The table lists the surface energy and mean nearest-neighbour distance of 10 films with (001) faces that contain nitrogen, as calculated with PET-OMat-S in UPET 0.3.1.

```
crystal,crystal structure,film,surface energy (J/m²),mean nearest-neighbour distance (Å)
YSc2N3(001),Immm,19.5 Å,2.8,2.2237
Zr2N(001),rutile,8.2 Å,2.0,2.1673
Ta3N5(001),Cmcm,5.2 Å,1.8,1.9375
Fe2N(001),Pbcn,9.5 Å,1.7,1.8615
Ti2N(001),I4_1/amd,4.4 Å,1.7,2.0930
Zr2HfN3(001),I4/mmm,13.6 Å,1.3,2.2504
ScN(001),rock salt,15.8 Å,1.2,2.2193
Nb4N5(001),I4/m,4.3 Å,1.1,2.1068
Ti2VN3(001),I4/mmm,12.5 Å,0.9,2.0458
GaN(001),rock salt,6.4 Å,0.8,2.1044
```

Among the listed crystals, the surface energy is highest for YSc2N3(001), at 2.8 J/m², and lowest for GaN(001), at 0.8 J/m². When the surface energy and the mean nearest-neighbour distance are compared across the table, no consistent relation is found.